Here are 7 crystals of the CsCl type. We calculated their lattice parameter a, elastic constant C44 and maximum zone-centre phonon frequency without LO shift with PET-MAD-S 1.6, using UPET 0.3.1.

| crystal | a (Å) | C44 (GPa) | max. phonon at Γ, no LO shift (cm⁻¹) |
|---|---|---|---|
| AlNi | 2.86 | 131.0 | 303.44 |
| RuSi | 2.91 | 113.4 | 246.14 |
| TiRu | 3.07 | 73.4 | 218.48 |
| ZnPd | 3.03 | 80.7 | 190.45 |
| ZrRu | 3.27 | 40.0 | 168.02 |
| HfRu | 3.24 | 65.7 | 156.52 |
| LaZn | 3.74 | 21.7 | 109.85 |

The lattice parameter a and the maximum zone-centre phonon frequency without LO shift mostly pull in opposite directions. The crystals with the larger lattice parameter a tend to have the lower maximum zone-centre phonon frequency without LO shift. Here's an exception. The lattice parameter a of TiRu, 3.07 Å, is larger than the 3.03 Å of ZnPd. Even so, the maximum zone-centre phonon frequency without LO shift of TiRu is higher: 218.48 cm⁻¹, where ZnPd has 190.45 cm⁻¹. The maximum zone-centre phonon frequency without LO shift runs from 109.85 cm⁻¹ for LaZn up to 303.44 cm⁻¹ for AlNi.